**Computed band gap on the k-point mesh and maximum atomic spin moment for a set of crystals that contain manganese**

For 10 crystals that contain manganese, the band gap on the k-point mesh and maximum atomic spin moment are given in the following table. The values were obtained from calculations with r2SCAN in VASP 6.6.1. Before these calculations, the crystal structures had been relaxed with PBE+U. Zero stands for any gap under 0.1 eV. It should be kept in mind that the mean atomic mass follows from the formula and is not a result of the calculations.

```
crystal       structure  gap on the k-point mesh (eV)  max. spin moment of an atom (μB)  mean atomic mass (u)
KLi7Mn2O6          C2/m                          0.75                              4.30                  18.3
Li2Mn5Si4O14         P1                          2.30                              4.56                  25.0
KNa2MnO3           Pnma                          0.49                              3.66                  26.9
CaMn4Cr3O12        Im-3                          0.00                              3.55                  30.4
ScMn3ZnO8        P6_3mc                          0.00                              3.26                  31.0
Mn5CrO8              P1                          0.69                              4.43                  32.5
SrMn3Ni4O12        Im-3                          0.00                              3.76                  34.0
RbK7Mn2O6          C2/m                          0.18                              4.24                  35.3
Mn3Zn2SbO8       P6_3mc                          0.00                              4.27                  39.0
Y4MnO7             C2/m                          1.08                              4.34                  43.5
```

For Li2Mn5Si4O14, the maximum atomic spin moment is largest in the table, at 4.56 μB. For ScMn3ZnO8, it is smallest, at 3.26 μB. As a rule, crystals with a larger band gap on the k-point mesh are seen to have a larger maximum atomic spin moment as well, although there are exceptions. An exception to this tendency is formed by KNa2MnO3 and Mn3Zn2SbO8. The band gap on the k-point mesh of KNa2MnO3 is larger (0.49 eV against 0.00 eV), yet its maximum atomic spin moment (3.66 μB) is smaller than that of Mn3Zn2SbO8 (4.27 μB).